Results for cadmium-doped crystals: maximum gap near the Fermi level and distance to the site's neighbours

The table lists the maximum gap near the Fermi level and distance to the site's neighbours of 9 cadmium-doped crystals, calculated with PBE in VASP 6.6.1.

| crystal | crystal structure | defect | max. gap near the Fermi level (eV) | mean distance to neighbours (Å) |
|---|---|---|---|---|
| Cu2S3O12 | R-3 | Cd-doped, cell of 34 atoms | 4.310 | 2.30 |
| CaLiIrH6 | F-43m | Cd-doped, cell of 36 atoms | 3.196 | 2.62 |
| NaH | I4/mmm | Cd-doped, +1% biaxial strain in the (001) plane, cell of 32 atoms | 2.106 | 2.40 |
| AlGa2P3 | C222 | Cd-doped, cell of 24 atoms | 1.305 | 2.53 |
| Al2In3AsP4 | Cm | Cd-doped, cell of 30 atoms | 1.041 | 2.57 |
| ZnGa2Te4 | I-4 | Cd-doped, cell of 35 atoms | 1.014 | 2.83 |
| AgCl | R-3m | Cd-doped, −3% biaxial strain in the (111) plane, cell of 32 atoms | 0.754 | 2.70 |
| GaInP2 | P-4m2 | Cd-doped, cell of 32 atoms | 0.722 | 2.55 |
| Cu2O | Pn-3m | Cd-doped, cell of 24 atoms | 0.236 | 2.28 |

From these values, no systematic dependence of the distance to the site's neighbours on the maximum gap near the Fermi level can be identified. A mean distance to the site's neighbours of 2.64 Å is obtained for the 3 crystals that contain gallium, compared with 2.48 Å for the others.